Here are the calculated maximum shift of a host atom and defect formation energy of 11 copper interstitials in crystals that contain silicon. Method: MACE-MPA-0, run in MACE.

| crystal | crystal structure | defect | max. shift of a host atom (Å) | defect formation energy (eV) |
|---|---|---|---|---|
| Si2GeC | P3m1 | Cu interstitial, cell of 33 atoms | 0.57 | 1.6 |
| Zr3Si3N8 | R3 | Cu interstitial, cell of 29 atoms | 0.40 | 1.6 |
| SiGe5N8 | Pm | Cu interstitial, cell of 29 atoms | 0.37 | 2.0 |
| SiO2 | P3_121 | Cu interstitial, cell of 28 atoms | 0.23 | 3.0 |
| MoSi3C4 | P3m1 | Cu interstitial, cell of 33 atoms | 0.20 | 2.7 |
| Si3Sn | R3m | Cu interstitial, cell of 29 atoms | 0.09 | 0.8 |
| Si9Ge | R3m | Cu interstitial, cell of 31 atoms | 0.07 | 1.2 |
| Si12Ge3Sn | Cm | Cu interstitial, cell of 33 atoms | 0.06 | 1.1 |
| Si | diamond | Cu interstitial, cell of 55 atoms | 0.06 | 1.2 |
| Si14GeSn | P-42m | Cu interstitial, cell of 33 atoms | 0.05 | 1.1 |
| Mg2Si | antifluorite | Cu interstitial, cell of 25 atoms | 0.04 | 0.7 |

Where the maximum shift of a host atom is larger, the defect formation energy is usually higher too. The Cu interstitial in Si2GeC is an exception. Its maximum shift of a host atom is larger than that of the Cu interstitial in SiO2 (0.57 Å against 0.23 Å), but its defect formation energy is lower (1.6 eV against 3.0 eV). Of all crystals here, the Cu interstitial in SiO2 has the highest defect formation energy (3.0 eV) and the Cu interstitial in Mg2Si the lowest defect formation energy (0.7 eV).

The energies refer to neutral defects. Atoms added or removed come from or go to the pure elements.